Below are effective hole mass and effective electron mass for 6 crystals of space group C2/m. They come from calculations with PBEsol, carried out in FLEUR MaX-R8.1. Before these calculations, all structures were relaxed with PBE. The mean atomic mass column comes from the formulas, not from the calculations.

| crystal | hole mass (mₑ) | electron mass (mₑ) | mean atomic mass (u) |
|---|---|---|---|
| GePbI4 | 0.7 | 0.441 | 131.2 |
| NaBiO2 | 4.7 | 0.509 | 66.0 |
| Sr2ZrSnO6 | 2.1 | 0.491 | 48.1 |
| Sc4In3N7 | 0.5 | 0.893 | 44.5 |
| Sc3InN4 | 0.6 | 0.485 | 38.2 |
| YSc4Al2N7 | 0.4 | 0.285 | 30.1 |

Of all entries, NaBiO2 shows the largest effective hole mass (4.7 mₑ) and YSc4Al2N7 the smallest (0.4 mₑ). In most pairs of crystals, the one with the larger effective hole mass also has the higher mean atomic mass. For NaBiO2 and GePbI4 the order is different: NaBiO2 has the larger effective hole mass (4.7 mₑ versus 0.7 mₑ), while its mean atomic mass (66.0 u) is lower than that of GePbI4 (131.2 u). The 3 crystals that contain scandium have a mean effective hole mass of 0.5 mₑ, the others one of 2.5 mₑ.